The band gaps below were calculated for 6 crystals that contain tantalum with PBE+U, using SIESTA 5.4.2. The geometries used here were relaxed with PBE beforehand. Mean atomic mass is fixed by the formula and is not a result of the calculations.

```
crystal,structure,band gap (eV),mean atomic mass (u)
LiTaO3,R3c,3.63,47.2
Li2TaNbO6,R-3,2.72,38.4
KTaO3,R3m,2.08,53.6
TaAgO3,R3c,1.88,67.4
TaCuO3,R-3c,1.14,58.5
TiTa2SnO8,I-42m,0.57,54.7
```

At 3.63 eV, the band gap of LiTaO3 is the largest in the table. At 0.57 eV, that of TiTa2SnO8 is the smallest. Crystals with a higher mean atomic mass mostly have a smaller band gap. Compare TaAgO3 and TiTa2SnO8: the mean atomic mass of TaAgO3 is higher (67.4 u against 54.7 u), but its band gap is larger (1.88 eV against 0.57 eV).